# Calculated minimum optical phonon frequency and Young's modulus of crystals of space group Imm2

This table covers 14 crystals of space group Imm2. Their minimum optical phonon frequency and Young's modulus were obtained from calculations with PET-OMat-S in UPET. Unlike the other columns, the mean atomic mass derives from the formula rather than from the calculations.

| crystal | min. optical phonon at Γ (cm⁻¹) | mean atomic mass (u) | Young's modulus (GPa) |
|---|---|---|---|
| AlWN2 | 197 | 59.71 | 351.34 |
| AlCuPt | 120 | 95.20 | 149.87 |
| Ta5VC3N3 | 117 | 86.15 | 400.90 |
| Fe2CoNi | 91 | 57.33 | 117.90 |
| Si2GeSnC2 | 89 | 45.26 | 151.42 |
| AlGa2SbAs2 | 61 | 73.01 | 83.50 |
| MnZnCdS3 | 57 | 54.82 | 55.86 |
| Al2InSbAs2 | 53 | 73.40 | 72.43 |
| AlGa4SbAs4 | 51 | 72.73 | 89.38 |
| AlIn4Sb4As | 34 | 104.82 | 53.32 |
| Ge5SnPb4 | 33 | 131.07 | 54.65 |
| Cd2HgSeS2 | 31 | 94.75 | 43.74 |
| ZnCd2Hg2Te5 | 23 | 132.94 | 39.48 |
| MgZnHg3Te5 | 21 | 132.95 | 38.02 |

Of all entries, the highest Young's modulus belongs to Ta5VC3N3 (400.90 GPa) and the lowest Young's modulus to MgZnHg3Te5 (38.02 GPa). On the whole, the minimum optical phonon frequency increases with the Young's modulus, though the trend admits exceptions. Take AlGa4SbAs4 and MnZnCdS3. The Young's modulus of AlGa4SbAs4 is higher, 89.38 GPa against 55.86 GPa, but its minimum optical phonon frequency, 51 cm⁻¹, is lower than that of MnZnCdS3, 57 cm⁻¹. The 3 crystals that contain mercury have a mean Young's modulus of 40.41 GPa. For the others, the mean is 143.69 GPa.